**Volume per atom and density across crystals of space group P-3m1**

What follows are the calculated volume per atom and density of 14 crystals of space group P-3m1. The method was PBE, and the program was the unnamed code. The calculations did not produce the mean atomic mass. It follows from the formula of each crystal.

```
crystal    mean atomic mass (u)  volume per atom (Å³)  density (g/cm³)
Cd2HgTe3                    135                  28.9              7.7
In                          115                  27.6              6.9
Ge2Sb2Te5                   114                  31.3              6.1
GeSn5                       111                  26.8              6.9
NbVTe4                      109                  28.2              6.4
LaAl2Sb2                     87                  28.1              5.2
MgNiTe2                      85                  22.6              6.2
Pd3PtS8                      64                  23.5              4.5
LiTaO2                       55                   9.8              9.3
BeSn2C2                      54                  16.5              5.4
MgZn4O                       50                  21.5              3.9
MgGe2N3                      35                  10.3              5.7
Si                           28                  17.7              2.6
ZrAl5N6                      26                   9.1              4.7
```

The density spans a range from 2.6 g/cm³ for Si to 9.3 g/cm³ for LiTaO2. Crystals with a higher density tend to have a higher mean atomic mass as well. LiTaO2 and Ge2Sb2Te5 go against this tendency. LiTaO2 has the higher density, 9.3 g/cm³ against 6.1 g/cm³. Yet its mean atomic mass is lower, 55 u against 114 u. The atoms of Ge2Sb2Te5 are heavier than those of LiTaO2, yet Ge2Sb2Te5 is the less dense of the two. The reason is space. Each atom in Ge2Sb2Te5 takes up 31.3 Å³, against 9.8 Å³ in LiTaO2. Density is mean atomic mass divided by volume per atom, so the extra room outweighs the extra mass. One more pair runs against the pattern, MgGe2N3 and Pd3PtS8. Of the two, MgGe2N3 has the higher density, 5.7 g/cm³ against 4.5 g/cm³. Its mean atomic mass is still lower, at 35 u compared with 64 u for Pd3PtS8. One might expect Pd3PtS8 to be denser, since its atoms weigh more. It is not. Its atoms occupy 23.5 Å³ each, compared with 10.3 Å³ in MgGe2N3. That larger volume is the whole explanation.